Minimum direct gap and volume per atom of crystals that contain tin

Listed below are minimum direct gap and volume per atom of 10 crystals that contain tin. All values were calculated with PBE+D3(BJ) using GPAW.

```
crystal,structure,minimum direct gap (eV),volume per atom (Å³)
ZrSn2S6,C2/m,0.798,22.411
CaSnO2,P4mm,1.749,17.094
SnF4,P2/c,3.603,14.685
SiSn3S8,C2/m,1.231,21.271
Pt3SnS8,P-3m1,0.268,18.592
SiSn4Se10,P-3m1,0.709,24.541
ZrHfSnSe6,P3m1,0.895,24.758
ZrSnS4,P3m1,1.525,22.254
GeSnS4,I4_1/a,1.123,23.711
MgSn3O4,Pmm2,1.838,17.174
```

Where the volume per atom is larger, the minimum direct gap is mostly smaller. An exception is GeSnS4. Its volume per atom, 23.711 Å³, is larger than that of Pt3SnS8, 18.592 Å³, but its minimum direct gap, 1.123 eV, is larger than the 0.268 eV of Pt3SnS8. The minimum direct gap is largest for SnF4 and smallest for Pt3SnS8.